Below are 17 point defects in crystals that contain carbon. Their change in volume per atom and distance to the site's neighbours come from MACE-MPA-0 calculations carried out in MACE.

```
crystal      crystal structure                                            defect  change in volume (%)  mean distance to neighbours (Å)
LaB4C2                    Amm2                        Cl-doped, cell of 28 atoms                 13.90                            2.597
Nb2VCN2                  P-6m2                        Sb-doped, cell of 24 atoms                  4.02                            2.252
TiTa2Nb3C6                  Pm                                          8.33% Cl                  3.96                            2.478
In4CN3                   Pm-3m                         P-doped, cell of 32 atoms                  3.29                            2.516
HfC                  rock salt                        Cl-doped, cell of 32 atoms                  2.49                            2.524
SiC                   wurtzite  25% Al, −0.5% biaxial strain in the (0001) plane                  2.27                            1.974
SiCO4                       P1                         B-doped, cell of 24 atoms                  2.06                            1.472
Ti3AlC2               P6_3/mmc                        Si-doped, cell of 48 atoms                  1.99                            2.346
Nb4InC3               P6_3/mmc                                          12.5% Zr                  1.56                            2.334
TaSi3C4                   P3m1                        Sc-doped, cell of 32 atoms                  1.10                            2.196
Ta3Nb2VC3                 P3m1                        Sc-doped, cell of 36 atoms                  0.43                            2.254
Hf2Si3C5                  P3m1                        Zr-doped, cell of 40 atoms                  0.15                            2.149
RbC8                    P6/mmm                                           12.5% N                 -0.18                            1.424
HfNbCN                    P3m1                                           11.1% W                 -0.44                            2.211
GeC7                     P-43m                        Si-doped, cell of 64 atoms                 -0.48                            1.748
Al3InC3                  P-6m2                                           4.76% N                 -0.56                            2.056
Al2Fe3Mo3C2              P-4m2                                          16.7% Cr                 -2.40                            1.871
```

Cl-doped LaB4C2 has the largest distance to the site's neighbours in the table, 2.597 Å, and RbC8 with 12.5% N the smallest, 1.424 Å. A larger distance to the site's neighbours tends to go with a larger change in volume per atom in this table. HfNbCN with 11.1% W and B-doped SiCO4 go against this tendency: HfNbCN with 11.1% W has the larger distance to the site's neighbours (2.211 Å against 1.472 Å), yet its change in volume per atom, -0.44 %, is smaller than that of B-doped SiCO4, 2.06 %.